The table below collects the density and bulk modulus for 19 crystals that contain tantalum, computed with PET-MAD-S 1.6 in UPET.

<table>
<tr><th>crystal</th><th>structure</th><th>density (g/cm³)</th><th>bulk modulus (GPa)</th></tr>
<tr><td>TaW3CN3</td><td>P3m1</td><td>15.66</td><td>307</td></tr>
<tr><td>Ta5NbN6</td><td>Cm</td><td>13.04</td><td>273</td></tr>
<tr><td>Ta2NbN3</td><td>Imm2</td><td>12.75</td><td>272</td></tr>
<tr><td>Ta2Nb2PN3</td><td>C2</td><td>10.60</td><td>267</td></tr>
<tr><td>TaNbCN</td><td>Imm2</td><td>11.11</td><td>259</td></tr>
<tr><td>Ta5NbC3</td><td>Cm</td><td>13.75</td><td>246</td></tr>
<tr><td>Ta5NbN3</td><td>Cm</td><td>14.35</td><td>239</td></tr>
<tr><td>Zr4Ta3N7</td><td>C2/m</td><td>10.37</td><td>230</td></tr>
<tr><td>TaNbPN</td><td>P1</td><td>9.77</td><td>222</td></tr>
<tr><td>TaW2Mo3</td><td>Pm</td><td>14.33</td><td>195</td></tr>
<tr><td>Ta2NbRu3</td><td>P4/mmm</td><td>13.20</td><td>195</td></tr>
<tr><td>TaW3Si8</td><td>C2/m</td><td>9.76</td><td>188</td></tr>
<tr><td>TiTaMoSi6</td><td>P2</td><td>6.63</td><td>170</td></tr>
<tr><td>TaNb5P6</td><td>Imm2</td><td>7.22</td><td>170</td></tr>
<tr><td>SrTaNb2C6</td><td>Cm</td><td>6.97</td><td>169</td></tr>
<tr><td>TaNbMo3</td><td>Cm</td><td>11.24</td><td>169</td></tr>
<tr><td>Ta3V3GaGe</td><td>R3</td><td>11.37</td><td>164</td></tr>
<tr><td>TiTaAl6</td><td>C2/m</td><td>5.20</td><td>111</td></tr>
<tr><td>LuTa2AlSe8</td><td>Cm</td><td>6.27</td><td>54</td></tr>
</table>

On the whole, density and bulk modulus go up together, in the sense that crystals whose density is higher mostly have a higher bulk modulus. One exception is TaW2Mo3 against Ta2Nb2PN3: TaW2Mo3 has the higher density (14.33 g/cm³ against 10.60 g/cm³), yet its bulk modulus is lower, 195 GPa against 267 GPa. If you put Ta2NbRu3 next to TaNbCN, you see the tendency fail again. The density of Ta2NbRu3 is higher (13.20 g/cm³ against 11.11 g/cm³), but its bulk modulus (195 GPa) is lower than that of TaNbCN (259 GPa). Nothing in the table has a density above that of TaW3CN3, 15.66 g/cm³, or below that of TiTaAl6, 5.20 g/cm³. Averaging the density over the 3 crystals that contain tungsten gives 13.25 g/cm³. Over the others it gives 10.24 g/cm³.